### Crystals that contain aluminium, longitudinal speed of sound and Young's modulus from calculation

Listed are 17 crystals that contain aluminium with their longitudinal speed of sound and Young's modulus, as calculated with PBEsol in VASP.

| crystal | longitudinal speed of sound (km/s) | Young's modulus (GPa) |
|---|---|---|
| K2AlInTe4 (I-42m) | 2.78 | 31 |
| Al3InSb3As (R3m) | 4.47 | 72 |
| SrAlSn (P6_3/mmc) | 4.29 | 77 |
| AlIn5As3P3 (P3m1) | 4.63 | 81 |
| AlGa3Sb3As (R3m) | 4.40 | 83 |
| AlInS3 (R3c) | 5.85 | 102 |
| Al5As2P3 (Imm2) | 6.86 | 110 |
| AlGa4As4P (Imm2) | 5.26 | 110 |
| Al2NiCu (R3m) | 5.94 | 142 |
| ScAlIn2O6 (P4/mmm) | 6.43 | 152 |
| Al4PN3 (R3m) | 8.82 | 172 |
| CdAl2O4 (spinel) | 7.36 | 185 |
| TiNbAl4 (Amm2) | 7.44 | 213 |
| AlNiCuIr (Pmmm) | 5.34 | 222 |
| NbAlO4 (P2_12_12) | 8.37 | 269 |
| Hf2AlN (P6_3/mmc) | 5.47 | 282 |
| Al3Rh2Ru (P-3m1) | 6.87 | 319 |

A higher Young's modulus tends to go with a higher longitudinal speed of sound. AlNiCuIr departs from this: its Young's modulus is higher than that of Al5As2P3 (222 GPa against 110 GPa), yet its longitudinal speed of sound is lower (5.34 km/s against 6.86 km/s). The mean Young's modulus is 88 GPa for the 5 crystals that contain indium and 182 GPa for the remainder.